## Exercise on crystals of the NiAs type: net spin moments per atom

Using CP2K 2026.2 at the PBE level, we computed the net spin moments per atom of 12 crystals of the NiAs type. The table collects these results. Before the calculations, all structures were relaxed with a different method, PBEsol. The column with the mean atomic mass comes straight from the formula, not from the calculations.

| crystal | mean atomic mass (u) | net moment per atom (μB) |
|---|---|---|
| CoPt | 127 | 1.1 |
| MnTe | 91 | 0.0 |
| CrTe | 90 | 1.9 |
| MnSb | 88 | 1.5 |
| CrSb | 87 | 1.4 |
| FePd | 81 | 1.6 |
| FeSe | 67 | 1.0 |
| MnSe | 67 | 2.1 |
| CrSe | 65 | 1.8 |
| VSe | 65 | 1.1 |
| CrAs | 63 | 1.2 |
| CoCu | 61 | 0.8 |

In this table the mean atomic mass and the net spin moment per atom show no clear relation to each other. Compare MnTe and CrTe. The mean atomic mass hardly differs (91 u against 90 u), while the net spin moment per atom differs clearly (0.0 μB against 1.9 μB).